This table contains outward shift of the neighbours and maximum shift of a host atom of 10 bismuth vacancies, computed at the PET-OMAD-S level with UPET.

```
crystal     crystal structure                                                                 defect  mean outward shift of neighbours (Å)  max. shift of a host atom (Å)
Bi2SeO2                I4/mmm                                           Bi vacancy, cell of 24 atoms                                  0.15                          0.155
In2Bi                P6_3/mmc                                           Bi vacancy, cell of 35 atoms                                 -0.05                          0.265
Rb2Mg2BiSb               P4mm                                           Bi vacancy, cell of 23 atoms                                 -0.09                          0.109
GaInBiAs                 Pmm2  Bi vacancy, +2.4% biaxial strain in the (100) plane, cell of 31 atoms                                  0.07                          0.616
Ga2BiSb                   R3m                                           Bi vacancy, cell of 27 atoms                                 -0.41                          0.790
Bi4P2Te5Se               P3m1                             Bi vacancy (site 1 of 4), cell of 35 atoms                                 -0.04                          0.169
Nb6BiSb                  Pm-3                                           Bi vacancy, cell of 31 atoms                                 -0.07                          0.074
AgBiSe2                  R-3m                                           Bi vacancy, cell of 27 atoms                                  0.22                          0.256
ScBiTe2Se                   –                                    Bi vacancy, sheet, cell of 19 atoms                                  0.01                          0.566
La2BiO2                I4/mmm                                           Bi vacancy, cell of 24 atoms                                 -0.02                          0.052
```

No clear relation between the outward shift of the neighbours and the maximum shift of a host atom is seen in this table. Of the listed crystals, the Bi vacancy in Ga2BiSb has the largest maximum shift of a host atom, at 0.790 Å, and the Bi vacancy in La2BiO2 the smallest, at 0.052 Å.